For each of 12 crystals that contain silver, we calculated the mean nearest-neighbour distance and density of states near the Fermi level with LDA, using VASP 6.6.1, and the results are collected in the table below.

```json
[
  {"crystal": "Co2AgMo (P4/mmm)", "mean nearest-neighbour distance (Å)": 2.55, "DOS within 0.2 eV of the Fermi level (states/eV per atom)": 1.269},
  {"crystal": "AgPtIr3 (R3m)", "mean nearest-neighbour distance (Å)": 2.69, "DOS within 0.2 eV of the Fermi level (states/eV per atom)": 1.125},
  {"crystal": "Ti2TaAg3 (P4/mmm)", "mean nearest-neighbour distance (Å)": 2.75, "DOS within 0.2 eV of the Fermi level (states/eV per atom)": 0.999},
  {"crystal": "TaAlAgRu (F-43m)", "mean nearest-neighbour distance (Å)": 2.70, "DOS within 0.2 eV of the Fermi level (states/eV per atom)": 0.933},
  {"crystal": "NiAgSn (I4/mmm)", "mean nearest-neighbour distance (Å)": 2.63, "DOS within 0.2 eV of the Fermi level (states/eV per atom)": 0.617},
  {"crystal": "BaScAg2Sb4 (P4mm)", "mean nearest-neighbour distance (Å)": 2.96, "DOS within 0.2 eV of the Fermi level (states/eV per atom)": 0.546},
  {"crystal": "AgAuPd2 (Cmmm)", "mean nearest-neighbour distance (Å)": 2.71, "DOS within 0.2 eV of the Fermi level (states/eV per atom)": 0.542},
  {"crystal": "TiAl2Ag (P4/mmm)", "mean nearest-neighbour distance (Å)": 2.76, "DOS within 0.2 eV of the Fermi level (states/eV per atom)": 0.475},
  {"crystal": "Al6CuAg (P4/mmm)", "mean nearest-neighbour distance (Å)": 2.73, "DOS within 0.2 eV of the Fermi level (states/eV per atom)": 0.353},
  {"crystal": "Cu4AgAuSn4 (Pm)", "mean nearest-neighbour distance (Å)": 2.60, "DOS within 0.2 eV of the Fermi level (states/eV per atom)": 0.349},
  {"crystal": "Ag3Au3Sn2 (Pmm2)", "mean nearest-neighbour distance (Å)": 2.90, "DOS within 0.2 eV of the Fermi level (states/eV per atom)": 0.268},
  {"crystal": "LiAg2 (P2/m)", "mean nearest-neighbour distance (Å)": 2.67, "DOS within 0.2 eV of the Fermi level (states/eV per atom)": 0.250}
]
```

The density of states near the Fermi level ranges from 0.250 states/eV per atom for LiAg2 up to 1.269 states/eV per atom for Co2AgMo. The mean nearest-neighbour distance and the density of states near the Fermi level seem to vary independently in this set of crystals, with no clear pattern linking them. It helps to split the table in two. Of the crystals, 3 contain gold, and their mean density of states near the Fermi level is 0.386 states/eV per atom, whereas the other crystals have a mean of 0.730 states/eV per atom. Compare Ti2TaAg3 and TiAl2Ag. Their mean nearest-neighbour distance is very similar, 2.75 Å against 2.76 Å, while the density of states near the Fermi level is 0.999 states/eV per atom for Ti2TaAg3 and 0.475 states/eV per atom for TiAl2Ag.